Calculated values (SevenNet-0, SevenNet 0.13.0) of the maximum zone-centre phonon frequency without LO shift and minimum optical phonon frequency are tabulated for 14 crystals of space group Cmmm. The column of mean atomic mass was obtained from the formula alone.

| crystal | max. phonon at Γ, no LO shift (cm⁻¹) | min. optical phonon at Γ (cm⁻¹) | mean atomic mass (u) |
|---|---|---|---|
| SbPO4 | 775.68 | −375.3 | 36.12 |
| HfSn2Pb3O9 | 769.50 | −133.2 | 78.77 |
| Ba2SrZr3O9 | 767.99 | −66.2 | 52.00 |
| BaTi3Pb2O9 | 715.89 | −194.0 | 55.95 |
| NiAgF4 | 379.29 | 51.5 | 40.43 |
| Cs3TaNb2O9 | 736.33 | −314.2 | 60.63 |
| Zr2HfPb3O9 | 785.11 | −132.3 | 75.10 |
| Re2MoO9 | 728.30 | −53.7 | 51.03 |
| GePbSe4 | 205.29 | −54.9 | 99.29 |
| TiCrO4 | 661.45 | −108.6 | 27.31 |
| Sr2Cl2O | 396.14 | −55.1 | 52.43 |
| CdSn2Pb3Se6 | 135.81 | −64.2 | 120.44 |
| TiCO4 | 1003.78 | −1072.4 | 20.65 |
| Na3TaNb2O9 | 882.56 | −152.2 | 38.65 |

A tendency is seen for the minimum optical phonon frequency to be lower in crystals whose maximum zone-centre phonon frequency without LO shift is higher. Against the tendency, the minimum optical phonon frequency of Zr2HfPb3O9 is higher than that of Cs3TaNb2O9 (−132.3 cm⁻¹ against −314.2 cm⁻¹), although Zr2HfPb3O9 has the higher maximum zone-centre phonon frequency without LO shift (785.11 cm⁻¹ against 736.33 cm⁻¹). Minimum optical phonon frequency: maximum for NiAgF4 (51.5 cm⁻¹), minimum for TiCO4 (−1072.4 cm⁻¹). Imaginary phonon frequencies are recorded in the table with a negative sign. Any such entry shows that the structure is not stable in this form.